Below are 12 crystals that contain fluorine. Their band gap on the k-point mesh and volume per atom come from calculations with PBE+U, run in VASP. Zero stands for any gap under 0.1 eV.

\begin{tabular}{lrr}
\hline
crystal & gap on the k-point mesh (eV) & volume per atom (Å³) \\
\hline
Rb2VAuF8 (Immm) & 1.26 & 18.4 \\
VPt3O4F3 (R3) & 1.10 & 16.7 \\
CsNi2F5 (Imma) & 1.99 & 16.6 \\
CsCrBeF6 (P2\_1/m) & 3.28 & 16.0 \\
RbCoSnF7 (Cmcm) & 2.63 & 14.9 \\
FeAs2F12 (I-42d) & 3.00 & 14.9 \\
Ga4Ni3O6F6 (I-43m) & 0.16 & 14.4 \\
Na5VF9 (Pmc2\_1) & 1.84 & 13.8 \\
MnBi2O2F5 (P-1) & 1.22 & 13.7 \\
Li2HfFeF8 (I-4) & 4.68 & 11.0 \\
V7NiO12F4 (Cm) & 0.85 & 10.9 \\
Li3VF6 (P2\_1/c) & 2.57 & 10.6 \\
\hline
\end{tabular}

Knowing the volume per atom of a crystal here tells us little about its band gap on the k-point mesh. The two are not clearly related.